Computed minimum direct gap and mean nearest-neighbour distance of films that contain aluminium

For 10 films that contain aluminium we computed the minimum direct gap and mean nearest-neighbour distance at the PBEsol level in the unnamed code. The results are given in the following table.

```
crystal            crystal structure    film  minimum direct gap (eV)  mean nearest-neighbour distance (Å)
AlAgO2(10-10)               P6_3/mmc  12.5 Å                      1.9                                1.938
K2NaAlF6(110)                  Fm-3m   5.7 Å                      5.5                                2.006
Sr3Al2O6(101)                 I4/mmm   7.4 Å                      3.1                                2.011
Al3AsP2(010)                    Imm2  17.6 Å                      1.5                                2.367
ZnAl4As4Se(11-20)                R3m   8.0 Å                      1.4                                2.414
Al2SbP(11-20)                    R3m  14.4 Å                      0.8                                2.431
AlInAsP(11-20)                   R3m  16.3 Å                      1.1                                2.443
AlAs(110)                zinc blende  18.1 Å                      1.5                                2.445
AlIn2SbP2(010)                  Imm2  10.6 Å                      0.6                                2.517
GaAlSb2(110)                   I-42d  17.4 Å                      0.9                                2.645
```

The largest minimum direct gap in the table belongs to K2NaAlF6(110) (5.5 eV), and the smallest to AlIn2SbP2(010) (0.6 eV). There is a tendency for a larger mean nearest-neighbour distance to come with a smaller minimum direct gap, with some exceptions. For AlAs(110) against Al2SbP(11-20) it works the other way: the larger mean nearest-neighbour distance belongs to AlAs(110) (2.445 Å against 2.431 Å), but the minimum direct gap of AlAs(110) is larger (1.5 eV against 0.8 eV).